## Calculated volume per atom and Young's modulus of crystals that contain cobalt

I run PET-OMat-S calculations in UPET 0.3.1 for 10 crystals that contain cobalt, and the table shows the resulting volume per atom and Young's modulus.

```
crystal      structure  volume per atom (Å³)  Young's modulus (GPa)
TiCoCu2Se4       I-42m                  22.0                  34.56
Cd3CoCu3Ag        P4mm                  15.7                  72.42
CoPd2RuSi8        R-3m                  15.0                 105.87
LuMnCoO4           R3m                  12.4                 150.44
ZrTi2CoSi4          Pm                  15.3                 172.47
FeCo3Ni3Pd5       P31m                  13.0                 173.27
Zr4Co4Bi3Sb      P-43m                  19.8                 179.74
CdFe2Co4Si        R-3m                  12.1                 193.15
V3Fe3Co2         P-4m2                  11.8                 211.22
Fe3CoNi4            Pm                  10.6                 250.36
```

Fe3CoNi4 has the smallest volume per atom, 10.6 Å³, and TiCoCu2Se4 the largest, 22.0 Å³. I see a tendency for the Young's modulus to be lower in crystals whose volume per atom is larger.

Against this tendency, Zr4Co4Bi3Sb has a larger volume per atom than CoPd2RuSi8 (19.8 Å³ against 15.0 Å³) and yet a higher Young's modulus (179.74 GPa against 105.87 GPa). The crystals that contain iron (4 of them) have a mean volume per atom of 11.9 Å³, the others one of 16.7 Å³.